# Calculated formation energies for crystals that contain tungsten

The table lists 9 crystals that contain tungsten with their formation energies. We calculated these values with PBE, using Quantum ESPRESSO. Unlike the other columns, the mean atomic mass comes from the formula.

```
crystal    structure  mean atomic mass (u)  formation energy (eV/atom)
WMo3          P4/mmm                 117.9                      −0.008
WP              Pnma                 107.4                      −0.382
Ta2WMo3C6         Cm                  75.5                      −0.136
TiCo6W        P4/mmm                  73.2                      −0.169
W3MoSi8         Immm                  72.7                      −0.375
WO2           P2_1/c                  71.9                      −1.578
HfWO5         Pmn2_1                  63.2                      −2.613
HfWSi2O8          Pm                  45.5                      −2.461
MnWF6            R-3                  44.1                      −2.355
```

Crystals with a higher formation energy tend to have a higher mean atomic mass. The trend is not strict. Compare TiCo6W with WP. The formation energy is higher for TiCo6W (−0.169 eV/atom against −0.382 eV/atom). The mean atomic mass is lower for TiCo6W (73.2 u against 107.4 u). MnWF6 and HfWO5 form one more exception. The higher formation energy belongs to MnWF6 (−2.355 eV/atom, compared with −2.613 eV/atom for HfWO5). The mean atomic mass of MnWF6, at 44.1 u, is lower than the 63.2 u found for HfWO5. The formation energy reaches its maximum of −0.008 eV/atom for WMo3. Its minimum, −2.613 eV/atom, belongs to HfWO5. WP and W3MoSi8 nearly match in formation energy (−0.382 eV/atom against −0.375 eV/atom). In mean atomic mass they differ clearly (107.4 u against 72.7 u).